**Crystals that contain tungsten: mean nearest-neighbour distance and density**

This table covers 12 crystals that contain tungsten. The mean nearest-neighbour distance and density shown for each were calculated with HSE06, with the unnamed code as the code.

| crystal | structure | mean nearest-neighbour distance (Å) | density (g/cm³) |
|---|---|---|---|
| Pt4W | I4/m | 2.7313 | 21.252 |
| W3N2 | R-3m | 2.1602 | 17.194 |
| TiTa2W | Heusler | 2.8080 | 14.458 |
| VW | CsCl type | 2.6467 | 13.658 |
| TaWMo4 | Cmmm | 2.7253 | 13.076 |
| Ti4W5 | P-3m1 | 2.5918 | 12.817 |
| Cu8W | I4/mmm | 2.5095 | 10.183 |
| ZrWO4 | Pc | 2.0375 | 8.550 |
| TiNb2WC4 | P3m1 | 2.0574 | 7.704 |
| Ti2WSi2 | P4/mbm | 2.4601 | 7.673 |
| WO3 | Pbcn | 1.7740 | 6.979 |
| Al2W2S5O3 | Imm2 | 2.0262 | 5.620 |

On the whole, the density goes up with the mean nearest-neighbour distance: where the mean nearest-neighbour distance is larger, the density is mostly higher too. One exception is TaWMo4 compared with W3N2: TaWMo4 has the larger mean nearest-neighbour distance of the two (2.7253 Å against 2.1602 Å), yet its density is lower (13.076 g/cm³ against 17.194 g/cm³). A good pair to compare is Pt4W and TaWMo4. Their mean nearest-neighbour distances are close, at 2.7313 Å and 2.7253 Å, while their densities are well apart, at 21.252 g/cm³ and 13.076 g/cm³.